## Computed values of formation energy and net spin moment per atom for crystals of space group Cmc2_1

Calculations with PBE+U in VASP 6.6.1 were carried out for 12 crystals of space group Cmc2_1, and the resulting formation energy and net spin moment per atom are tabulated below. The mean atomic mass is not a result of the calculations but follows directly from the chemical formula.

<table>
<tr><th>crystal</th><th>mean atomic mass (u)</th><th>formation energy (eV/atom)</th><th>net moment per atom (μB)</th></tr>
<tr><td>Ba2GdInTe5</td><td>131.64</td><td>-1.548</td><td>0.778</td></tr>
<tr><td>Eu2Rh3Sn5</td><td>120.62</td><td>-0.576</td><td>1.420</td></tr>
<tr><td>Lu3CoO6</td><td>67.98</td><td>-3.384</td><td>0.400</td></tr>
<tr><td>Cs2VAgO4</td><td>61.08</td><td>-1.946</td><td>0.000</td></tr>
<tr><td>La3NiO6</td><td>57.14</td><td>-3.149</td><td>0.300</td></tr>
<tr><td>CaNi2Pb2O7</td><td>56.99</td><td>-1.597</td><td>0.000</td></tr>
<tr><td>La3MnO6</td><td>56.77</td><td>-3.380</td><td>0.400</td></tr>
<tr><td>La3VO6</td><td>56.37</td><td>-3.528</td><td>0.200</td></tr>
<tr><td>BaMn4InO7</td><td>44.91</td><td>-2.095</td><td>0.014</td></tr>
<tr><td>CsCrFe4O7</td><td>40.02</td><td>-1.695</td><td>0.231</td></tr>
<tr><td>CaV2Cd2O7</td><td>39.90</td><td>-2.283</td><td>0.000</td></tr>
<tr><td>CaV2Mn2O7</td><td>30.32</td><td>-2.506</td><td>0.000</td></tr>
</table>

As a rule, though not without exceptions, the net spin moment per atom is larger for those crystals whose mean atomic mass is higher. An exception to this is found in Cs2VAgO4 and CsCrFe4O7. The mean atomic mass of Cs2VAgO4 is higher (61.08 u against 40.02 u), yet its net spin moment per atom is smaller, at 0.000 μB compared with 0.231 μB. Likewise, the tendency is not followed by CaNi2Pb2O7 and BaMn4InO7. For CaNi2Pb2O7, a mean atomic mass of 56.99 u is found, against 44.91 u for BaMn4InO7, while the net spin moment per atom of CaNi2Pb2O7 (0.000 μB) is smaller than that of BaMn4InO7 (0.014 μB).